Point defects in crystals that contain gallium and their calculated density of states near the Fermi level and defect formation energy

Collected here are the density of states near the Fermi level and defect formation energy of 11 point defects in crystals that contain gallium. None of the values is taken from experiment, since each was obtained in a PBE calculation with VASP.

| crystal | crystal structure | defect | DOS within 0.4 eV of the Fermi level (states/eV per atom) | defect formation energy (eV) |
|---|---|---|---|---|
| SrGa2H2 | P-3m1 | H interstitial, cell of 31 atoms | 0.106 | 1.157 |
| Al2Ga2AsN3 | P3m1 | Ga-on-As antisite, cell of 32 atoms | 0.113 | -0.570 |
| Ga2SbAs | R3m | H interstitial, cell of 29 atoms | 0.115 | 1.223 |
| Ga3Sb2As | P3m1 | Ga interstitial, cell of 25 atoms | 0.125 | 1.496 |
| GaInAsN | R3m | As-on-Ga antisite, cell of 28 atoms | 0.152 | 1.779 |
| GaIn6Sb7 | R3m | In-on-Sb antisite (site 5 of 7), cell of 42 atoms | 0.158 | 1.273 |
| AlGa2Sb2P | P3m1 | Al vacancy, cell of 23 atoms | 0.286 | 2.400 |
| GaNi | CsCl type | Ga vacancy, cell of 31 atoms | 0.509 | 1.172 |
| GaAs | NiAs type | Ga vacancy, cell of 35 atoms | 0.519 | 1.259 |
| GaMo6Sb | Pm-3 | Sb vacancy, cell of 31 atoms | 0.540 | 1.860 |
| Ti2AlGa | Cmmm | Al vacancy, cell of 31 atoms | 0.878 | 2.474 |

A general tendency emerges from the data, in that a higher defect formation energy is usually found in crystals with a higher density of states near the Fermi level. An exception to the trend appears when the Ga vacancy in GaNi is compared with the Ga interstitial in Ga3Sb2As. The density of states near the Fermi level of the Ga vacancy in GaNi, 0.509 states/eV per atom, is higher than that of the Ga interstitial in Ga3Sb2As, 0.125 states/eV per atom, and still its defect formation energy is lower, 1.172 eV against 1.496 eV. The same kind of deviation also occurs for the Ga vacancy in GaAs relative to the As-on-Ga antisite in GaInAsN, where a higher density of states near the Fermi level (0.519 states/eV per atom versus 0.152 states/eV per atom) is accompanied by a defect formation energy that is lower (1.259 eV versus 1.779 eV). Of all the crystals listed, the Al vacancy in Ti2AlGa shows the highest defect formation energy (2.474 eV) and the Ga-on-As antisite in Al2Ga2AsN3 the lowest (-0.570 eV). The defects are neutral, and their energies refer to atoms exchanged with the pure elements.